So we have 14 crystals that contain aluminium. For each, the table shows the elastic constant C44 and maximum zone-centre phonon frequency without LO shift, calculated with MACE-MPA-0. The code was MACE.

```
crystal,structure,C44 (GPa),"max. phonon at Γ, no LO shift (cm⁻¹)"
CaAlCd,P-62m,36.16,221.58
AlInC3N6,R3c,27.16,2295.12
LaAl3O6,P3m1,21.67,779.71
Al3FePt4,P3m1,54.01,364.78
Al3CuAg,P3m1,25.22,310.00
Nb4AlCdC2,P-6m2,71.09,524.83
Al3SbAs2,P3m1,26.17,347.22
AlAg2BS4,I-4,24.81,540.44
AlGaSe3,R32,17.07,264.57
AlN,zinc blende,164.18,616.58
Al2In3As4P,R3m,21.40,412.19
Al2CoNi2,I4/mmm,117.51,310.39
AlGaS3,R32,25.06,350.43
AlW4C3,P6_3/mmc,125.70,536.89
```

For the elastic constant C44, the two ends are AlN at 164.18 GPa and AlGaSe3 at 17.07 GPa. Compare the maximum zone-centre phonon frequency without LO shift with the elastic constant C44. There's no clear pattern in this table. Here's a pair worth a look. Maximum zone-centre phonon frequency without LO shift: 540.44 cm⁻¹ for AlAg2BS4, 536.89 cm⁻¹ for AlW4C3. Close. Elastic constant C44: 24.81 GPa and 125.70 GPa. Not close.